### On the minimum direct gap and ionisation energy of films with (100) faces

The following table gives calculated values of the minimum direct gap and ionisation energy for 9 films with (100) faces. All calculations were carried out with HSE06 in VASP. Before these calculations, the structures had been relaxed with a different method, r2SCAN.

| crystal | crystal structure | film | minimum direct gap (eV) | ionisation energy (eV) |
|---|---|---|---|---|
| Y4ScAs5(100) | I4/m | 9.0 Å | 0.828 | 4.3 |
| Sn3TeSe2(100) | Immm | 8.7 Å | 0.961 | 4.7 |
| ThSeO(100) | P4/nmm | 8.0 Å | 2.661 | 5.1 |
| Al2InSbAs2(100) | Imm2 | 8.4 Å | 1.790 | 5.4 |
| In2CuAsSe2(100) | I-4m2 | 4.2 Å | 1.432 | 5.4 |
| Al4GaSb5(100) | Imm2 | 4.4 Å | 2.080 | 5.6 |
| GaTlSe2(100) | I4/mcm | 15.9 Å | 1.285 | 6.3 |
| ScTaO4(100) | I-4m2 | 3.9 Å | 6.302 | 8.4 |
| ZrO2(100) | P4_2/mnm | 9.7 Å | 5.593 | 8.6 |

Crystals with a higher ionisation energy tended to have a larger minimum direct gap as well. One exception was GaTlSe2(100): its ionisation energy was higher than that of ThSeO(100) (6.3 eV against 5.1 eV), yet its minimum direct gap, 1.285 eV, was smaller than the 2.661 eV of ThSeO(100). The values of the minimum direct gap spanned the range between Y4ScAs5(100), with 0.828 eV, and ScTaO4(100), with 6.302 eV.